# Calculated volume per atom, density and density of states near the Fermi level for a set of crystals that contain platinum

The following table presents the volume per atom, density and density of states near the Fermi level of 6 crystals that contain platinum, as calculated with PBE using CP2K. The mean atomic mass requires no calculation of the crystal, since it is fixed by the chemical formula.

```
crystal	structure	mean atomic mass (u)	volume per atom (Å³)	density (g/cm³)	DOS within 0.2 eV of the Fermi level (states/eV per atom)
Zr4PtSi3	Pm	80.5	18.59	7.195	0.68
Al4Ni3Pt	R3	59.9	13.06	7.612	0.27
PdPtSn8	C222	125.1	25.41	8.175	0.41
Ni3PtSi2Ge2	P4mm	71.6	13.48	8.820	0.33
Co2PdPt	C2/m	104.8	13.59	12.814	1.11
PtIr	R-3m	193.7	15.02	21.403	1.40
```

The mean atomic mass and the volume per atom vary largely in the same direction: a higher mean atomic mass usually coincides with a larger volume per atom. One deviation concerns Co2PdPt and Zr4PtSi3. The mean atomic mass is higher for Co2PdPt, at 104.8 u against 80.5 u, but the volume per atom of Co2PdPt, 13.59 Å³, is smaller than that of Zr4PtSi3, 18.59 Å³.